Calculated defect formation energy and gap between filled and empty levels for point defects in crystals that contain aluminium

Here we give calculated defect formation energy and gap between filled and empty levels for 11 point defects in crystals that contain aluminium. All values come from PBEsol runs in GPAW.

| crystal | crystal structure | defect | defect formation energy (eV) | gap between filled and empty levels (eV) |
|---|---|---|---|---|
| Al5In3P8 | Cm | In interstitial, cell of 33 atoms | 4.23 | 0.00 |
| AlGa3Sb4 | Amm2 | Sb vacancy (next to 2 Al and 2 Ga), cell of 31 atoms | 3.06 | 0.00 |
| Al3Ga4InSb6As2 | Pm | Sb vacancy (site 6 of 6), cell of 31 atoms | 2.76 | 0.00 |
| AlGaInSb3 | Cm | In vacancy (site 2 of 2), cell of 23 atoms | 2.05 | 0.00 |
| Al2SbAs | P3m1 | Sb-on-Al antisite (next to 1 As and 3 Sb), cell of 36 atoms | 1.82 | 0.00 |
| GaAlAs2 | P2/m | As-on-Ga antisite, cell of 32 atoms | 1.47 | 0.00 |
| AlGaIn2S6 | R3 | H interstitial, cell of 31 atoms | 1.00 | 0.00 |
| Al4Sb2AsP | Cm | Sb-on-P antisite, cell of 32 atoms | 0.63 | 0.60 |
| Al3In3Sb5As | Pm | As-on-Sb antisite (site 4 of 5), cell of 24 atoms | -0.27 | 0.06 |
| AlGa2In2As5 | R3m | Ga-on-In antisite (site 1 of 2), cell of 40 atoms | -0.31 | 0.08 |
| Al3P2N | C222 | N-on-P antisite (site 1 of 3), cell of 24 atoms | -0.59 | 0.03 |

Across the table, gap between filled and empty levels and defect formation energy mostly move in opposite directions, a larger gap between filled and empty levels usually meaning a lower defect formation energy. The Sb-on-P antisite in Al4Sb2AsP runs against this trend: its gap between filled and empty levels is larger than that of the N-on-P antisite in Al3P2N (0.60 eV against 0.03 eV), yet its defect formation energy, at 0.63 eV, is higher than the -0.59 eV of the N-on-P antisite in Al3P2N. The highest defect formation energy in the table belongs to the In interstitial in Al5In3P8 (4.23 eV), the lowest to the N-on-P antisite in Al3P2N (-0.59 eV).